## Calculated values: density of states near the Fermi level and Fermi velocity of crystals of three elements

This table gives calculated density of states near the Fermi level and Fermi velocity for 12 crystals of three elements. The calculations used optB86b-vdW and were run in VASP. Before these calculations, all structures had been relaxed using PBE.

```
crystal  structure  DOS within 0.2 eV of the Fermi level (states/eV per atom)  mean Fermi velocity (×10⁵ m/s)
MnNi2Pt       C2/m                                                      1.186                             2.5
VCoSi2      P4/mmm                                                      0.873                             2.0
MnCo2Pd       P4mm                                                      0.771                             2.9
AlWN2         P3m1                                                      0.692                             2.4
MnInNi2    Heusler                                                      0.690                             4.6
Sc2AlGa       Cmmm                                                      0.594                             3.1
MgFeO2        R-3m                                                      0.452                             1.9
Al2CoRh     P4/mmm                                                      0.363                             3.5
NbGaTe2      P-3m1                                                      0.357                             3.6
Al2NiCu     P4/mmm                                                      0.237                             9.0
SiGe2Pb       P3m1                                                      0.227                             4.4
Si2GeC         R3m                                                      0.226                             6.9
```

Of the crystals listed, Al2NiCu has the highest Fermi velocity, at 9.0 ×10⁵ m/s, and MgFeO2 has the lowest, at 1.9 ×10⁵ m/s. Crystals with a higher Fermi velocity generally have a lower density of states near the Fermi level. Against this tendency, the density of states near the Fermi level of MnCo2Pd is higher than that of MgFeO2, 0.771 states/eV per atom as opposed to 0.452 states/eV per atom, even though MnCo2Pd has the higher Fermi velocity of the two (2.9 ×10⁵ m/s as opposed to 1.9 ×10⁵ m/s). Similarly, MnInNi2 has a higher Fermi velocity than Al2CoRh (4.6 ×10⁵ m/s and 3.5 ×10⁵ m/s, respectively), whereas its density of states near the Fermi level is higher, at 0.690 states/eV per atom against 0.363 states/eV per atom for Al2CoRh. Separating the 3 crystals that contain nickel from the rest gives mean Fermi velocity values of 5.4 ×10⁵ m/s and 3.4 ×10⁵ m/s respectively.